The table below collects the calculated minimum direct gap, mean nearest-neighbour distance, electron affinity and surface energy of 10 films with (010) faces, obtained with r2SCAN in VASP.

| crystal | crystal structure | film | minimum direct gap (eV) | mean nearest-neighbour distance (Å) | electron affinity (eV) | surface energy (J/m²) |
|---|---|---|---|---|---|---|
| SnPb4S5(010) | Immm | 11.6 Å | 1.5 | 2.68 | 2.93 | 0.127 |
| GeSnTe2(010) | Cm | 12.9 Å | 0.9 | 2.83 | 4.03 | 0.251 |
| Ag2SO4(010) | Fddd | 5.7 Å | 1.9 | 1.73 | 4.71 | 0.362 |
| Cd3SeS2(010) | Imm2 | 18.8 Å | 1.5 | 2.54 | 4.49 | 0.456 |
| GaIn3Sb2As2(010) | Cm | 6.6 Å | 0.8 | 2.60 | 4.43 | 0.537 |
| Al5GaSb6(010) | Cm | 19.8 Å | 1.3 | 2.66 | 4.06 | 0.673 |
| Al2BAs3(010) | Imm2 | 17.1 Å | 1.1 | 2.23 | 3.98 | 1.091 |
| TiO2(010) | Pbcn | 11.2 Å | 3.0 | 1.85 | 4.43 | 1.143 |
| HfSnO4(010) | Pnc2 | 7.3 Å | 2.9 | 1.99 | 5.06 | 2.144 |
| ScOF(010) | P2_1/c | 7.7 Å | 3.1 | 2.01 | 0.83 | 2.216 |

As a rule, the mean nearest-neighbour distance tends to be smaller where the minimum direct gap is larger. An exception appears with ScOF(010) and Ag2SO4(010). Although ScOF(010) has the larger minimum direct gap (3.1 eV against 1.9 eV), its mean nearest-neighbour distance of 2.01 Å is larger than the 1.73 Å of Ag2SO4(010). For the 4 crystals that contain oxygen, the minimum direct gap averages 2.7 eV, whereas the other crystals average 1.2 eV.